**Results for crystals that contain tin: mean nearest-neighbour distance and density**

Below you will find mean nearest-neighbour distance and density of 14 crystals that contain tin. The numbers come from MACE-MPA-0 calculations run in MACE 0.3.16. The mean atomic mass in the table is not a calculated result. It follows directly from the formula.

```
crystal             mean nearest-neighbour distance (Å)  density (g/cm³)  mean atomic mass (u)
LuPtSn2 (P4/mmm)                                   3.11           11.740                151.87
SnTe2 (CdI2 type)                                  3.05            6.615                124.64
Sn2Pb3Te3S2 (Imm2)                                 3.05            6.924                130.59
GeSn3Se4 (Imma)                                    2.81            5.710                 93.08
ZnPt6Sn (P4/mmm)                                   2.79           17.661                169.32
LuMn6Sn6 (P6/mmm)                                  2.78            8.535                 93.60
In2Ni2SnSb (P-4m2)                                 2.70            7.904                 97.92
Si7Sn9 (P3m1)                                      2.60            4.624                 79.06
Si4Sn (Cm)                                         2.42            3.312                 46.21
MgZnSn2O4 (P4/mmm)                                 2.34            5.799                 48.89
ZrSn2Pb3O9 (Cmm2)                                  2.15            8.289                 72.95
SnO2 (C222_1)                                      1.95            3.579                 50.24
Zn4SiGeSn2O12 (R3)                                 1.92            6.256                 39.58
Si2GeSn3O12 (P2)                                   1.75            4.171                 37.61
```

In most cases a higher density goes along with a higher mean atomic mass. LuMn6Sn6 and Sn2Pb3Te3S2 are a case where it does not hold. LuMn6Sn6 has 8.535 g/cm³ for density and Sn2Pb3Te3S2 has 6.924 g/cm³, yet the mean atomic mass of LuMn6Sn6 is lower, at 93.60 u against 130.59 u.

The lower density of Sn2Pb3Te3S2 comes entirely from the space its atoms take up. Its volume per atom is 31.32 Å³, against 18.21 Å³ for LuMn6Sn6, which more than cancels the heavier atoms. The same kind of exception shows up for ZrSn2Pb3O9 and SnTe2. Although ZrSn2Pb3O9 has the higher density of the two (8.289 g/cm³ vs. 6.615 g/cm³), its mean atomic mass of 72.95 u is lower than the 124.64 u of SnTe2. For SnTe2, the larger volume per atom (31.29 Å³, versus 14.61 Å³ for ZrSn2Pb3O9) is what makes it less dense, even though its atoms are heavier on average. Crystals that contain silicon (4 of them) average 4.591 g/cm³ in density, compared with 8.276 g/cm³ for the remainder. For density, the range runs from 3.312 g/cm³ for Si4Sn up to 17.661 g/cm³ for ZnPt6Sn.